Minimum direct gap, ionisation energy and electron affinity in films that contain selenium

Below are 10 films that contain selenium. For each, the table gives minimum direct gap, ionisation energy and electron affinity, calculated with PBE0@PBE in GPAW. The structures were relaxed beforehand with PBEsol, a different method.

```
crystal,crystal structure,film,minimum direct gap (eV),ionisation energy (eV),electron affinity (eV)
TeSe5(100),C2,10.5 Å,2.2,6.4,4.48
SnPbSeS(11-20),R3m,6.3 Å,1.7,4.8,3.53
CdSe(110),zinc blende,6.5 Å,3.0,6.6,3.53
ZnCdSeS(11-20),P3m1,8.1 Å,3.7,7.1,3.36
Ge3TeSeS(11-20),P3m1,4.0 Å,2.4,5.6,3.31
Pb3TeSe2(110),I4/mmm,9.3 Å,1.7,4.9,3.28
ZnSe(110),zinc blende,6.0 Å,3.7,6.7,3.12
Pb2SeS(11-20),R-3m,8.5 Å,2.4,5.4,2.98
Mg2Zn2SeS3(11-20),P3m1,5.9 Å,4.5,7.1,2.62
CsGaSe3(010),P2_1/c,6.4 Å,3.9,5.4,1.58
```

Group the crystals by whether they contain lead. There are 3 that do, with a mean ionisation energy of 5.0 eV. The others have a mean of 6.4 eV. There is a tendency here. Crystals with a larger minimum direct gap mostly show a higher ionisation energy too. CsGaSe3(010) goes against this. Its minimum direct gap is larger than that of CdSe(110), 3.9 eV against 3.0 eV. Yet its ionisation energy is lower: 5.4 eV against 6.6 eV.